### Surface energy and mean nearest-neighbour distance, films with (11-20) faces

The surface energy and mean nearest-neighbour distance of 10 films with (11-20) faces were calculated with EAM, using LAMMPS, and are given in the table.

```
crystal         crystal structure   film  surface energy (J/m²)  mean nearest-neighbour distance (Å)
FeCo(11-20)                  R-3m  3.7 Å                   2.04                                 2.44
Al2Ni(11-20)                P-3m1  5.6 Å                   1.45                                 2.47
NiPd(11-20)               WC type  5.3 Å                   1.74                                 2.52
FeMo2(11-20)            CdI2 type  4.3 Å                   1.98                                 2.55
AlCu(11-20)                  R-3m  4.1 Å                   1.47                                 2.57
Al3Cu(11-20)                 R-3m  8.5 Å                   1.17                                 2.59
AuPd(11-20)                  R-3m  5.7 Å                   1.42                                 2.68
Ti2TaW3(11-20)               P3m1  9.0 Å                   1.97                                 2.75
Ag(11-20)                     hcp  8.6 Å                   1.01                                 2.82
MgPb3(11-20)                P-6m2  7.0 Å                   0.43                                 3.26
```

A larger mean nearest-neighbour distance generally goes with a lower surface energy here, though not in every case. Compare Ti2TaW3(11-20) and Al2Ni(11-20). Ti2TaW3(11-20) has a larger mean nearest-neighbour distance (2.75 Å vs 2.47 Å), but its surface energy is higher: 1.97 J/m² vs 1.45 J/m². Of all entries, FeCo(11-20) has the highest surface energy, 2.04 J/m², and MgPb3(11-20) the lowest surface energy, 0.43 J/m².